Calculated minimum optical phonon frequency, maximum zone-centre phonon frequency without LO shift and density of 8 crystals of two elements. Method PET-OMAD-S, program UPET 0.3.1. The mean atomic mass is not a calculated result. It follows from the formula.

| crystal | structure | min. optical phonon at Γ (cm⁻¹) | max. phonon at Γ, no LO shift (cm⁻¹) | density (g/cm³) | mean atomic mass (u) |
|---|---|---|---|---|---|
| YH2 | fluorite | 940 | 1081 | 4.418 | 30.3 |
| Mg2Pb | antifluorite | 175 | 199 | 5.341 | 85.3 |
| ZrS2 | fluorite | 154 | 257 | 4.385 | 51.8 |
| NbAs2 | C2/m | 131 | 276 | 7.563 | 80.9 |
| PtRh | R-3m | 130 | 225 | 17.427 | 149.0 |
| SiGe5 | Imm2 | 77 | 379 | 4.871 | 65.2 |
| CuO | P4_2/mnm | 35 | 534 | 5.694 | 39.8 |
| Si3Sn | R-3m | -79 | 505 | 3.395 | 50.7 |

Maximum zone-centre phonon frequency without LO shift is highest for YH2 (1081 cm⁻¹) and lowest for Mg2Pb (199 cm⁻¹). Crystals with a higher mean atomic mass mostly have a lower maximum zone-centre phonon frequency without LO shift. An exception is NbAs2: its mean atomic mass is higher than that of ZrS2 (80.9 u against 51.8 u), yet its maximum zone-centre phonon frequency without LO shift is higher (276 cm⁻¹ against 257 cm⁻¹).

In this table, a negative phonon frequency stands for an imaginary one, which shows that the structure is unstable as given.